Calculations with LAK, carried out in VASP, yielded the volume per atom and density of the 16 crystals of two elements shown in the table. Unlike the other columns, the mean atomic mass is derived directly from the formula rather than calculated.

| crystal | structure | volume per atom (Å³) | mean atomic mass (u) | density (g/cm³) |
|---|---|---|---|---|
| KF | rock salt | 18.448 | 29 | 2.61 |
| CaSi2 | P6/mmm | 20.185 | 32 | 2.64 |
| Ti3C2 | R3m | 12.454 | 34 | 4.47 |
| TiSi2 | Fddd | 14.109 | 35 | 4.08 |
| MoO3 | ReO3 type | 13.863 | 36 | 4.31 |
| NbB2 | I4_1/amd | 9.379 | 38 | 6.76 |
| SiGe | P3m1 | 22.158 | 50 | 3.77 |
| FeCo | WC type | 10.352 | 57 | 9.21 |
| HfH2 | I4/mmm | 8.798 | 60 | 11.36 |
| Mg3Sb2 | P-3m1 | 26.858 | 63 | 3.91 |
| NiRu | R-3m | 12.736 | 80 | 10.41 |
| Ge3Sn | Fm-3m | 21.856 | 84 | 6.39 |
| Cu3Au | Cu3Au type | 13.855 | 97 | 11.61 |
| PtSi | P2_13 | 15.320 | 112 | 12.09 |
| InSb | wurtzite | 37.640 | 118 | 5.22 |
| TaMo | Cmmm | 17.509 | 138 | 13.13 |

Values of density extend from 2.61 g/cm³, calculated for KF, up to 13.13 g/cm³, calculated for TaMo. In most cases, the mean atomic mass is higher where the density is higher. One departure is seen for HfH2, whose density of 11.36 g/cm³ is higher than the 5.22 g/cm³ of InSb, while its mean atomic mass of 60 u is lower than the 118 u of InSb. Because density is determined by mean atomic mass and volume per atom, the heavier atoms of InSb are outweighed by its larger volume per atom: 37.640 Å³, compared with 8.798 Å³ for HfH2. InSb is therefore less dense than HfH2. Ti3C2 and SiGe constitute a further case that runs counter to the tendency. The density is higher for Ti3C2, at 4.47 g/cm³ versus 3.77 g/cm³, whereas the mean atomic mass is lower for Ti3C2 (34 u) than for SiGe (50 u). More room is taken up by each atom in SiGe than in Ti3C2 (22.158 Å³ against 12.454 Å³). This accounts for the lower density of SiGe, even though its atoms are heavier.